Calculated densities of states near the Fermi level for crystals of three elements

For 13 crystals of three elements we computed the densities of states near the Fermi level with LDA in VASP, and the results are collected in the table. The crystal structures were relaxed beforehand with PBE, a different method from the one used for these values. We list the mean atomic mass as well, but it is fixed by the formula and not computed in these runs.

| crystal | structure | mean atomic mass (u) | DOS within 0.2 eV of the Fermi level (states/eV per atom) |
|---|---|---|---|
| CaBe2Ge2 | P4/nmm | 41 | 0.14 |
| PtIrGe2 | Pmc2_1 | 133 | 0.17 |
| V6AlAs | Pm-3 | 51 | 1.50 |
| ZrMoTe8 | P422 | 121 | 0.32 |
| MgRuP2 | R3m | 47 | 0.87 |
| TaSi2C3 | Imm2 | 46 | 0.37 |
| TaNb2C3 | P-3m1 | 67 | 0.34 |
| Ta4AsBr | P4mm | 146 | 0.68 |
| Sc2BC2 | I4/mmm | 25 | 0.38 |
| FeCoB | Fmmm | 42 | 0.99 |
| Al3Ni2Cu2 | C2/m | 46 | 0.39 |
| PdPtSn8 | C222 | 125 | 0.36 |
| CoNiTe4 | P-3m1 | 105 | 0.49 |

Sorted from the highest density of states near the Fermi level to the lowest density of states near the Fermi level, the list starts with V6AlAs at 1.50 states/eV per atom and ends with CaBe2Ge2 at 0.14 states/eV per atom. For this set of crystals there is no obvious connection between the density of states near the Fermi level and the mean atomic mass.